Data for phosphorus-doped crystals that contain sulfur: change in volume per atom, distance to the site's neighbours and substitution energy

The table below lists the change in volume per atom, distance to the site's neighbours and substitution energy of 16 phosphorus-doped crystals that contain sulfur, as I calculated them with PET-MAD-S 1.6+D3(BJ) in UPET.

<table>
<tr><th>crystal</th><th>crystal structure</th><th>defect</th><th>change in volume (%)</th><th>mean distance to neighbours (Å)</th><th>substitution energy (eV)</th></tr>
<tr><td>Zr2HfSe4S2</td><td>P3m1</td><td>P-doped, cell of 36 atoms</td><td>-1.0</td><td>2.543</td><td>2.13</td></tr>
<tr><td>WS2</td><td>P6_3/mmc</td><td>P-doped, +2% biaxial strain in the (0001) plane, cell of 24 atoms</td><td>0.0</td><td>2.429</td><td>1.56</td></tr>
<tr><td>ZrSeS</td><td>C2/m</td><td>P-doped, cell of 36 atoms</td><td>-0.2</td><td>2.530</td><td>2.44</td></tr>
<tr><td>MoSeS</td><td>R3m</td><td>P-doped, −3% biaxial strain in the (0001) plane, cell of 36 atoms</td><td>-0.2</td><td>2.408</td><td>1.36</td></tr>
<tr><td>W2TeS3</td><td>P3m1</td><td>P-doped, cell of 24 atoms</td><td>-0.1</td><td>2.435</td><td>1.44</td></tr>
<tr><td>Al2CS</td><td>R3m</td><td>P-doped, cell of 28 atoms</td><td>3.6</td><td>2.329</td><td>-1.14</td></tr>
<tr><td>WMoTeS3</td><td>P3m1</td><td>P-doped, cell of 36 atoms</td><td>0.2</td><td>2.424</td><td>1.46</td></tr>
<tr><td>Zr2Sn2Se5S3</td><td>Cm</td><td>P-doped, cell of 24 atoms</td><td>-0.6</td><td>2.576</td><td>2.03</td></tr>
<tr><td>SnS2</td><td>CdI2 type</td><td>P-doped, +1.6% biaxial strain in the (0001) plane, cell of 27 atoms</td><td>-0.5</td><td>2.582</td><td>2.33</td></tr>
<tr><td>Cd4Se3S</td><td>P-43m</td><td>P-doped, cell of 32 atoms</td><td>0.2</td><td>2.477</td><td>2.10</td></tr>
<tr><td>TiS3</td><td>P2_1/m</td><td>P-doped, cell of 32 atoms</td><td>-0.2</td><td>2.541</td><td>2.07</td></tr>
<tr><td>W2SeS3</td><td>P3m1</td><td>P-doped, cell of 24 atoms</td><td>0.0</td><td>2.428</td><td>1.48</td></tr>
<tr><td>WMoS4</td><td>P-3m1</td><td>P-doped, cell of 48 atoms</td><td>0.1</td><td>2.423</td><td>1.58</td></tr>
<tr><td>PtSnSe2S2</td><td>Pm</td><td>P-doped, cell of 24 atoms</td><td>-1.5</td><td>2.439</td><td>0.97</td></tr>
<tr><td>HfS2</td><td>CdI2 type</td><td>P-doped, +1.6% biaxial strain in the (0001) plane, cell of 27 atoms</td><td>-0.5</td><td>2.522</td><td>2.69</td></tr>
<tr><td>GeSeS</td><td>P3m1</td><td>P-doped, cell of 27 atoms</td><td>-0.5</td><td>2.381</td><td>1.66</td></tr>
</table>

As a rule, the substitution energy and the distance to the site's neighbours rise together in this table, though not in every case. One deviation concerns P-doped GeSeS and P-doped PtSnSe2S2: with 1.66 eV against 0.97 eV, P-doped GeSeS has the higher substitution energy, yet its distance to the site's neighbours, 2.381 Å, is smaller than the 2.439 Å of P-doped PtSnSe2S2.

I consider only neutral defects, with energies given for atoms exchanged with the pure elements.